Using SevenNet 0.13.0 with SevenNet-l3i5, we calculated the density and mean nearest-neighbour distance of 12 crystals of space group Fd-3m. The table summarises these values. We should keep in mind that the mean atomic mass comes from the formula alone, not from the calculations.

```
crystal   density (g/cm³)  mean atomic mass (u)  mean nearest-neighbour distance (Å)
Nd2Ir2O7             9.08                 71.36                               2.1026
Ta2Cd2O7             7.98                 63.52                               2.0667
Ti2Bi2O7             7.37                 56.88                               2.0653
Sn3N4                7.16                 58.88                               2.1467
Cd2Ru2O7             6.64                 49.00                               2.0208
Ge3N4                6.33                 39.13                               1.9458
Y2Zr2O7              5.26                 42.93                               2.1581
Ni3S4                4.84                 43.47                               2.2052
LiZn                 4.09                 36.16                               2.6717
Si3N4                3.94                 20.04                               1.8165
NaGe                 3.52                 47.81                               3.0840
LiAl                 1.76                 16.96                               2.7497
```

There is a general tendency for the density to be higher in crystals whose mean atomic mass is higher. Compare NaGe with Ge3N4. Although the mean atomic mass of NaGe (47.81 u) is higher than that of Ge3N4 (39.13 u), the density of NaGe (3.52 g/cm³) is lower than that of Ge3N4 (6.33 g/cm³).

At first sight it may seem odd that NaGe is less dense than Ge3N4 although its atoms are heavier. The explanation is that they take up more room, with a volume per atom of 22.6 Å³ against 10.3 Å³. Since density is mean atomic mass divided by volume per atom, this is the whole reason. Among these crystals, Nd2Ir2O7 has the highest density, at 9.08 g/cm³, and LiAl the lowest density, at 1.76 g/cm³.